# Distance to the site's neighbours and change in volume per atom for silicon-doped crystals

Calculations with PBE in VASP 6.6.1 supplied the distance to the site's neighbours and change in volume per atom shown here for 8 silicon-doped crystals.

| crystal | crystal structure | defect | mean distance to neighbours (Å) | change in volume (%) |
|---|---|---|---|---|
| SrZn2As2 | P-3m1 | Si-doped, cell of 30 atoms | 2.4794 | -0.3 |
| GaBP2 | R3m | Si-doped, +1.6% biaxial strain in the (0001) plane, cell of 28 atoms | 2.2327 | 0.7 |
| Li3P | P6_3/mmc | Si-doped, cell of 24 atoms | 2.6634 | 2.3 |
| C | diamond | Si-doped, cell of 54 atoms | 1.7317 | 3.0 |
| ScBSe3 | I-4m2 | Si-doped, −1.5% biaxial strain in the (001) plane, cell of 25 atoms | 2.3656 | 2.4 |
| InAlSb2 | P3m1 | Si-doped, −1.2% biaxial strain in the (0001) plane, cell of 36 atoms | 2.6896 | 0.1 |
| Sr2AsH | P4/mmm | Si-doped, −1% biaxial strain in the (001) plane, cell of 32 atoms | 3.2389 | -0.9 |
| Al3Ga3SbAs5 | P3m1 | Si-doped, cell of 36 atoms | 2.4261 | -0.5 |

At 3.0 %, the change in volume per atom of Si-doped C is the largest listed. Si-doped Sr2AsH sits at the other end with -0.9 %. As a rule, though not always, the entries with a larger distance to the site's neighbours show a smaller change in volume per atom. Si-doped Li3P and Si-doped Al3Ga3SbAs5 run against this tendency: Si-doped Li3P has the larger distance to the site's neighbours of the two (2.6634 Å against 2.4261 Å), yet its change in volume per atom is larger (2.3 % against -0.5 %). Mean change in volume per atom: -0.6 % for the 3 crystals that contain arsenic, 1.7 % for the others.